Calculated with PBEsol in GPAW, the surface energy, mean nearest-neighbour distance and work function of 16 films with (100) faces that contain indium are collected in the table below.

| crystal | crystal structure | film | surface energy (J/m²) | mean nearest-neighbour distance (Å) | work function (eV) |
|---|---|---|---|---|---|
| Na3In(100) | I4/mmm | 7.3 Å | 0.32 | 3.259 | 2.823 |
| In(100) | I4/mmm | 15.4 Å | 0.53 | 3.191 | 3.946 |
| InBi(100) | P4/nmm | 9.8 Å | 0.49 | 3.098 | 4.056 |
| GaIn4Te5(100) | C2/m | 6.2 Å | 0.38 | 2.889 | 4.160 |
| KGa2In2(100) | I4/mmm | 6.9 Å | 0.58 | 2.857 | 3.622 |
| In4Au(100) | C2/m | 9.1 Å | 0.50 | 2.842 | 4.126 |
| Al6In(100) | C2/m | 9.4 Å | 0.92 | 2.810 | 4.121 |
| Lu2InPd2(100) | P4/mbm | 7.6 Å | 1.49 | 2.786 | 3.450 |
| In4CuAu(100) | I422 | 13.6 Å | 0.74 | 2.748 | 4.134 |
| InCuAg2(100) | I-4m2 | 4.0 Å | 1.01 | 2.692 | 4.285 |
| In2WMoAs2(100) | C2/m | 9.3 Å | 0.53 | 2.660 | 4.153 |
| InCu2Au2Sn(100) | I4mm | 6.0 Å | 1.02 | 2.651 | 4.609 |
| InCuAgSn(100) | Pmn2_1 | 6.2 Å | 0.79 | 2.614 | 4.223 |
| Al3InAs4(100) | I4/mmm | 13.4 Å | 0.46 | 2.595 | 4.581 |
| Ga3In2As5(100) | C2 | 4.6 Å | 0.92 | 2.582 | 4.883 |
| AlInBAs3(100) | Imm2 | 5.7 Å | 0.70 | 2.311 | 4.654 |

Where the work function is larger, the mean nearest-neighbour distance is usually smaller. With a work function of 4.160 eV, GaIn4Te5(100) exceeds Lu2InPd2(100) (3.450 eV) in this respect, yet the mean nearest-neighbour distance of GaIn4Te5(100), 2.889 Å, is larger than that of Lu2InPd2(100), 2.786 Å. Of all entries, Ga3In2As5(100) shows the largest work function and Na3In(100) the smallest, with 4.883 eV and 2.823 eV respectively.